The following table holds calculated Debye temperature and lattice parameter a for 10 crystals of space group Pmm2 that contain antimony. We run all calculations with PBEsol in the unnamed code.

| crystal | elastic Debye temperature (K) | a (Å) |
|---|---|---|
| Al4SbAsP2 | 400 | 4.02 |
| Al3SbAsP | 371 | 4.08 |
| AlGaSbP | 338 | 4.09 |
| AlGaSbAs | 302 | 4.17 |
| GaIn5SbP5 | 277 | 4.17 |
| AlGa3Sb3P | 289 | 4.21 |
| AlIn3SbAsP2 | 273 | 4.25 |
| Ga2In2Sb3As | 228 | 4.37 |
| AlGa2InSb4 | 242 | 4.40 |
| GaIn3Sb4 | 203 | 4.54 |

Al4SbAsP2 shows the highest Debye temperature in the table, at 400 K, while GaIn3Sb4 has the lowest, at 203 K. Crystals with a higher Debye temperature mostly have a smaller lattice parameter a.

Compare AlGa3Sb3P with GaIn5SbP5: AlGa3Sb3P has the higher Debye temperature, 289 K against 277 K, while its lattice parameter a of 4.21 Å is larger than the 4.17 Å of GaIn5SbP5. On average, the Debye temperature comes to 245 K for the 5 crystals that contain indium and to 340 K for the rest.